The minimum direct gap, formation energy and volume per atom below were calculated for 17 crystals that contain caesium with rev-vdW-DF2, using CP2K. Mean atomic mass is fixed by the formula and is not a result of the calculations.

| crystal | structure | mean atomic mass (u) | minimum direct gap (eV) | formation energy (eV/atom) | volume per atom (Å³) |
|---|---|---|---|---|---|
| Cs3RbF4 | Im-3m | 70.0 | 5.921 | -2.677 | 23.1 |
| Cs2PtF6 | P-3m1 | 63.9 | 2.625 | -2.254 | 19.0 |
| Cs3RbCl4 | Im-3m | 78.2 | 4.875 | -2.167 | 33.7 |
| Cs3RbBr4 | Im-3m | 100.5 | 4.128 | -2.089 | 38.6 |
| CsLiCl2 | P4/nmm | 52.7 | 5.261 | -2.081 | 28.2 |
| CsLi2Cl3 | Cmcm | 42.2 | 5.379 | -2.059 | 26.4 |
| Cs2BaSnBr2Cl4 | I4/mmm | 82.3 | 3.261 | -1.962 | 41.4 |
| Cs3RbI4 | Im-3m | 124.0 | 3.454 | -1.860 | 46.6 |
| Cs2SnPbBr2Cl4 | I4/mmm | 89.3 | 1.177 | -1.612 | 38.1 |
| Cs2CdSnBr2Cl4 | I4/mmm | 79.9 | 2.401 | -1.611 | 34.0 |
| Cs2GeSnBr2Cl4 | I4/mmm | 75.9 | 0.678 | -1.542 | 34.1 |
| CsRbTlSbCl6 | F-43m | 75.7 | 1.347 | -1.509 | 36.1 |
| CsRbPdBr5F | Imm2 | 82.6 | 0.607 | -1.416 | 31.3 |
| CsAgCl2 | P4/nmm | 77.9 | 2.500 | -1.376 | 31.3 |
| CsRbPdBr5Cl | Imm2 | 84.4 | 0.417 | -1.319 | 31.9 |
| CsAg2Cl3 | Cmcm | 75.8 | 2.227 | -1.103 | 30.1 |
| CsCu2Cl3 | Cmcm | 61.1 | 1.662 | -1.090 | 25.8 |

Cs3RbI4 tops the table in volume per atom with 46.6 Å³, while Cs2PtF6 is at the bottom with 19.0 Å³. In most cases, a crystal with a higher mean atomic mass also has a larger volume per atom. Not all crystals follow this. CsRbPdBr5F has a higher mean atomic mass than CsRbTlSbCl6 (82.6 u against 75.7 u) but a smaller volume per atom (31.3 Å³ against 36.1 Å³). Crystals that contain fluorine (3 in the table) average 24.5 Å³ in volume per atom, the rest 34.0 Å³.